Calculations with PBEsol in VASP gave the mean nearest-neighbour distance, formation energy and density of states near the Fermi level of the 13 crystals of space group Pm listed here.

| crystal | mean nearest-neighbour distance (Å) | formation energy (eV/atom) | DOS within 0.2 eV of the Fermi level (states/eV per atom) |
|---|---|---|---|
| SbP3 | 2.3528 | 0.099 | 0.210 |
| ZrHfNi2Si4 | 2.4402 | -0.697 | 0.269 |
| LiAg5Ge2 | 2.8014 | -0.051 | 0.270 |
| TiNi2IrSi4 | 2.3797 | -0.539 | 0.302 |
| Hg3Pt3Sn2 | 2.7179 | -0.182 | 0.339 |
| Al2NiCu4Ag | 2.5373 | -0.185 | 0.351 |
| MnCo2NiB4 | 1.9566 | -0.448 | 0.431 |
| Zr2HfNiSi4 | 2.4794 | -0.682 | 0.510 |
| CrCo2NiB4 | 1.9553 | -0.419 | 0.553 |
| ZrHfW2Si4 | 2.5272 | -0.415 | 0.622 |
| Ti2PdWSi4 | 2.4297 | -0.454 | 0.654 |
| Pt2WMo | 2.7290 | -0.213 | 0.742 |
| CoAgPdSn | 2.6831 | -0.049 | 0.886 |

The density of states near the Fermi level ranged from 0.210 states/eV per atom for SbP3 to 0.886 states/eV per atom for CoAgPdSn. Sorting the crystals by mean nearest-neighbour distance left their values of density of states near the Fermi level without any clear pattern. For Hg3Pt3Sn2 the mean nearest-neighbour distance came to 2.7179 Å and for Pt2WMo to 2.7290 Å, almost the same, yet the density of states near the Fermi level was 0.339 states/eV per atom for Hg3Pt3Sn2 and 0.742 states/eV per atom for Pt2WMo.